Calculated lattice parameter a, formation energy and Fermi velocity, crystals with the half-Heusler structure

This table holds lattice parameter a, formation energy and Fermi velocity of 6 crystals with the half-Heusler structure. None of it is measured. I calculated everything with revTPSS in VASP.

| crystal | a (Å) | formation energy (eV/atom) | mean Fermi velocity (×10⁵ m/s) |
|---|---|---|---|
| PtRhSi | 5.606 | -0.7829 | 9.2 |
| PdPtSi | 5.664 | -0.6654 | 6.3 |
| PtIrSi | 5.619 | -0.6538 | 10.9 |
| CoPtSi | 5.446 | -0.5057 | 6.3 |
| MnCoTe | 5.775 | -0.1013 | 4.9 |
| MnCoS | 5.377 | -0.0330 | 2.4 |

A higher Fermi velocity tends to go with a lower formation energy, though not in every case. PtIrSi and PtRhSi go against this. PtIrSi has the higher Fermi velocity (10.9 ×10⁵ m/s against 9.2 ×10⁵ m/s), yet its formation energy is higher: -0.6538 eV/atom against -0.7829 eV/atom. 3 crystals contain cobalt. Their formation energy averages -0.2133 eV/atom, against -0.7007 eV/atom for the remaining ones. Of all entries, MnCoS has the highest formation energy (-0.0330 eV/atom) and PtRhSi the lowest (-0.7829 eV/atom).